Below are 6 sheets that contain iodine, each with its interlayer binding energy and band gap as calculated with PBE+D3(BJ) in Quantum ESPRESSO.

```
crystal,form,binding energy of the two layers (J/m²),band gap (eV)
Zn2PI,"parallel, I over P",0.2281,0.74
CuI,"parallel, I over Cu",0.3283,1.82
PbI2,"turned 180°, I over I",0.1195,2.46
Al2GeI2,"parallel, I over Ge",0.2782,0.00
CdI2,"parallel, I over Cd",0.2107,2.21
MgI2,"parallel, I over I",0.1411,3.54
```

Where the interlayer binding energy is higher, the band gap is mostly smaller. Counter to this tendency, the band gap of CuI (1.82 eV) is larger than that of Zn2PI (0.74 eV), even though the interlayer binding energy of CuI is higher (0.3283 J/m² vs 0.2281 J/m²). MgI2 has the largest band gap in the table, at 3.54 eV, and Al2GeI2 the smallest, at 0.00 eV.